# Table of mean nearest-neighbour distance and density for crystals of two elements

For 17 crystals of two elements we computed the mean nearest-neighbour distance and density at the PBE+D3 level in VASP. The results are given in the following table.

| crystal | structure | mean nearest-neighbour distance (Å) | density (g/cm³) |
|---|---|---|---|
| TlBi | P4/mmm | 3.4017 | 11.014 |
| AlN | wurtzite | 1.8930 | 3.246 |
| GaSe | P-6m2 | 2.4635 | 4.932 |
| RbH | rock salt | 2.9904 | 2.685 |
| AlN | WC type | 2.0751 | 3.840 |
| GaAs | NiAs type | 2.6832 | 6.224 |
| SrLi | CsCl type | 3.6657 | 2.071 |
| GaSe | P6_3/mmc | 2.4644 | 4.912 |
| CaPb3 | Cu3Au type | 3.4678 | 9.315 |
| Ga3Te4 | Fd-3m | 2.7327 | 5.875 |
| RbBi | P4/mmm | 3.5334 | 6.707 |
| BP | rock salt | 2.1447 | 3.517 |
| Rb3Bi | Fm-3m | 3.9188 | 4.170 |
| InBi | P4/nmm | 3.1206 | 8.799 |
| InN | rock salt | 2.3384 | 8.365 |
| Na2Se3 | Cmc2_1 | 2.6910 | 3.910 |
| CsH | rock salt | 3.1790 | 3.461 |

Looking at the mean nearest-neighbour distance, Rb3Bi comes out on top with 3.9188 Å, and AlN (wurtzite) comes last with 1.8930 Å. In this table there is no clear relation between the mean nearest-neighbour distance and the density. A good pair to compare is InBi and CsH. Their mean nearest-neighbour distances are close, at 3.1206 Å and 3.1790 Å, while their densities are well apart, at 8.799 g/cm³ and 3.461 g/cm³.